Calculations with PBE in PySCF 2.15.1 gave band gaps for 6 crystals that contain tin. The table collects the results. The structures used here come from an earlier relaxation with PBEsol. No calculation enters the mean atomic mass. It is fixed by the composition.

| crystal | structure | band gap (eV) | mean atomic mass (u) |
|---|---|---|---|
| SnC | rock salt | 0.0 | 65.4 |
| GeSnTe2 | Pm | 0.2 | 111.6 |
| SnS2 | I-42d | 1.9 | 60.9 |
| Si3Sn2C | I-4m2 | 0.0 | 55.6 |
| Sn3N4 | P6_3/m | 0.3 | 58.9 |
| AlAg2Sn | P-6m2 | 0.0 | 90.4 |

No clear link between the mean atomic mass and the band gap appears in these data.